For 12 crystals of space group P-6m2, densities of states near the Fermi level were calculated with LDA in GPAW 26.7.0 and are given in the table. The structures used here came from an earlier relaxation with PBE. The mean atomic mass was not calculated but followed from the formula.

```json
[
  {"crystal": "Ta6GaSn", "DOS within 0.2 eV of the Fermi level (states/eV per atom)": 1.22, "mean atomic mass (u)": 159.27},
  {"crystal": "Cd3Pb3B2C2", "DOS within 0.2 eV of the Fermi level (states/eV per atom)": 0.43, "mean atomic mass (u)": 100.45},
  {"crystal": "Ge2PbC", "DOS within 0.2 eV of the Fermi level (states/eV per atom)": 0.13, "mean atomic mass (u)": 91.12},
  {"crystal": "CoCuSn2", "DOS within 0.2 eV of the Fermi level (states/eV per atom)": 0.78, "mean atomic mass (u)": 89.97},
  {"crystal": "Cd3Sn3B2C2", "DOS within 0.2 eV of the Fermi level (states/eV per atom)": 0.26, "mean atomic mass (u)": 73.90},
  {"crystal": "KSnAsCl2", "DOS within 0.2 eV of the Fermi level (states/eV per atom)": 0.96, "mean atomic mass (u)": 60.73},
  {"crystal": "Cd3Ge3B2C2", "DOS within 0.2 eV of the Fermi level (states/eV per atom)": 0.34, "mean atomic mass (u)": 60.08},
  {"crystal": "NbMoN2", "DOS within 0.2 eV of the Fermi level (states/eV per atom)": 0.46, "mean atomic mass (u)": 54.22},
  {"crystal": "AlCo2Cu", "DOS within 0.2 eV of the Fermi level (states/eV per atom)": 1.32, "mean atomic mass (u)": 52.10},
  {"crystal": "In2CdGeO6", "DOS within 0.2 eV of the Fermi level (states/eV per atom)": 0.09, "mean atomic mass (u)": 51.07},
  {"crystal": "Cd3Si3B2C2", "DOS within 0.2 eV of the Fermi level (states/eV per atom)": 0.26, "mean atomic mass (u)": 46.71},
  {"crystal": "MgSi3", "DOS within 0.2 eV of the Fermi level (states/eV per atom)": 0.42, "mean atomic mass (u)": 27.14}
]
```

The density of states near the Fermi level ranged from 0.09 states/eV per atom for In2CdGeO6 to 1.32 states/eV per atom for AlCo2Cu. No clear relation between density of states near the Fermi level and mean atomic mass was found in this table. Crystals that contain germanium, 3 in all, averaged 0.19 states/eV per atom in density of states near the Fermi level, against 0.68 states/eV per atom for the remaining ones.

Whether every crystal listed here can actually be made was not established by these calculations. Some are known only as calculated structures.